For a first look at crystals with the half-Heusler structure, the table shows the Grüneisen parameter, elastic constant C11, elastic constant C44 and transverse speed of sound of 16 of them, as calculated with PET-OMAD-S in UPET.

```
crystal	Grüneisen parameter at 300 K	C11 (GPa)	C44 (GPa)	transverse speed of sound (km/s)
ZrRuSb	1.640	180	19	1.7
TiNiSi	1.368	278	99	4.3
TiIrSb	0.577	228	51	2.1
MgCuBi	2.025	93	33	2.0
YNiBi	1.753	179	45	2.4
LiGaGe	1.391	94	41	2.8
MgNiBi	1.524	129	39	2.2
ScPtSb	1.544	166	62	2.4
MgZnSn	2.301	78	25	2.0
YPdBi	1.821	135	43	2.1
MgCuSn	1.737	114	38	2.5
CaAuAs	2.838	88	16	1.4
MgNiSb	1.706	153	47	2.8
LiAlGe	1.126	110	48	3.6
LiMgN	1.375	268	61	5.8
HfPtGe	1.542	213	73	2.1
```

The elastic constant C11 runs from 78 GPa for MgZnSn up to 278 GPa for TiNiSi. Crystals with a higher elastic constant C11 mostly have a higher elastic constant C44 as well. Here is one case that does not fit: the elastic constant C11 is 180 GPa for ZrRuSb and 110 GPa for LiAlGe, while the elastic constant C44 is 19 GPa for ZrRuSb and 48 GPa for LiAlGe, so ZrRuSb has the lower elastic constant C44 of the two.